Here are the calculated density and mean nearest-neighbour distance of 14 crystals of space group Pm. Method: PET-OMAD-S+D3(BJ), run in UPET. The column with mean atomic mass needs no calculation. The formula fixes it.

| crystal | density (g/cm³) | mean nearest-neighbour distance (Å) | mean atomic mass (u) |
|---|---|---|---|
| Bi4Sb4Te6SeS5 | 7.18 | 2.889 | 116 |
| Ta3NbO10 | 6.91 | 1.925 | 57 |
| Mo4Se5S3 | 6.78 | 2.430 | 73 |
| HfSi2GeO8 | 6.53 | 1.827 | 36 |
| HfSiGeN4 | 6.48 | 1.818 | 48 |
| AlGaIn2N4 | 6.20 | 1.963 | 48 |
| GeSn5N8 | 6.10 | 1.970 | 56 |
| ZnCd3Te2Se2 | 5.94 | 2.561 | 102 |
| MgZn2CdTe4 | 5.45 | 2.642 | 97 |
| SiGe5N8 | 5.03 | 1.800 | 36 |
| ScAlGa2N4 | 4.80 | 1.919 | 33 |
| Si3Ge2SnN8 | 4.65 | 1.774 | 33 |
| ScNbP2Br2 | 4.62 | 2.488 | 60 |
| ScAl2InN4 | 4.54 | 1.934 | 34 |

Crystals with a larger mean nearest-neighbour distance mostly have a higher mean atomic mass as well. ScAl2InN4 and HfSiGeN4 break the trend. With 1.934 Å, the mean nearest-neighbour distance of ScAl2InN4 is larger than the 1.818 Å of HfSiGeN4. The mean atomic mass of ScAl2InN4 is lower, though: 34 u against 48 u. Across the table, the mean nearest-neighbour distance ranges from 1.774 Å for Si3Ge2SnN8 to 2.889 Å for Bi4Sb4Te6SeS5.